Calculated band gap and electronic permittivity for 10 crystals that contain oxygen are tabulated here. Method: r2SCAN+D3(BJ)-ATM, program: the unnamed code. Before these runs, all structures were relaxed using r2SCAN.

```
crystal,structure,band gap (eV),electronic relative permittivity
Na4SeSO8,F222,4.6,2.288
Ba3P2O8,R-3m,5.9,3.111
Ga2SiGeO7,Cm,3.6,3.321
Sc2SiGeO7,Cm,5.0,3.448
Mg2GeSnO6,C2/m,3.2,3.734
Ga2O3,R-3c,3.6,4.005
HfSn3O8,P2,3.0,4.216
La2YCu3O6,C2/m,2.8,4.608
ZrO2,P2_1/c,4.2,4.856
TiGeO4,Cmmm,1.7,5.380
```

The electronic permittivity tends to fall as the band gap rises, with some exceptions. ZrO2 and Mg2GeSnO6 run against this: ZrO2 has the larger band gap (4.2 eV against 3.2 eV), yet its electronic permittivity is higher, 4.856 against 3.734.